We calculated the surface energy and minimum direct gap of 9 films with (100) faces that contain selenium with PBE in GPAW and list the results below.

```
crystal        crystal structure    film  surface energy (J/m²)  minimum direct gap (eV)
Pb3TeSe2(100)               Immm  12.8 Å                   0.12                     1.01
BiSbSe3(100)                Pnma   5.8 Å                   0.04                     1.22
Cu2GeSe3(100)               Imm2   4.0 Å                   0.24                     0.62
ScSnSe2I(100)              I-4m2   4.5 Å                   0.17                     1.67
Na3PSe4(100)             P-42_1c  11.0 Å                   0.21                     1.49
In2Se3(100)                 Imm2  10.4 Å                   0.29                     1.15
Pd2TeSe3(100)               P2_1  18.2 Å                   0.36                     0.52
SrAgSeF(100)              P4/nmm   8.4 Å                   0.58                     0.77
BaSeO4(100)                 Pnma  13.7 Å                   0.44                     3.56
```

BaSeO4(100) has the largest minimum direct gap in the table, at 3.56 eV, and Pd2TeSe3(100) the smallest, at 0.52 eV. Ranked by surface energy, the crystals show no orderly sequence in minimum direct gap.